# Density of states near the Fermi level and distance to the site's neighbours of point defects in crystals that contain copper

For 10 point defects in crystals that contain copper, density of states near the Fermi level and distance to the site's neighbours were calculated with PBE in VASP 6.6.1 and are tabulated below.

| crystal | crystal structure | defect | DOS within 0.4 eV of the Fermi level (states/eV per atom) | mean distance to neighbours (Å) |
|---|---|---|---|---|
| Al4CuPt | I422 | In-doped, cell of 24 atoms | 0.37 | 3.0715 |
| Hf2CuSb3 | P-4m2 | Pb-doped, cell of 24 atoms | 0.49 | 3.0076 |
| CuAu2Sn3 | P-3m1 | 5.56% Sb | 0.37 | 2.8386 |
| Ti2Al3Cu | Cm | 5.56% Zn | 0.74 | 2.7922 |
| CuTe2 | Pa-3 | Co-doped, cell of 24 atoms | 0.57 | 2.5904 |
| Cu | P6_3/mmc | 2.78% Zn | 0.32 | 2.5856 |
| Be2Cu | cubic Laves | 6.25% Pd | 0.16 | 2.5387 |
| Al8CoCuRu2 | P4/mmm | Fe-doped, cell of 48 atoms | 0.42 | 2.4997 |
| MgCu2 | cubic Laves | Li-doped, cell of 24 atoms | 0.38 | 2.4948 |
| CuO | P4_2/mmc | 25% Cl, +1% biaxial strain in the (001) plane | 0.61 | 2.2456 |

Sorting by distance to the site's neighbours reveals no consistent pattern in the density of states near the Fermi level.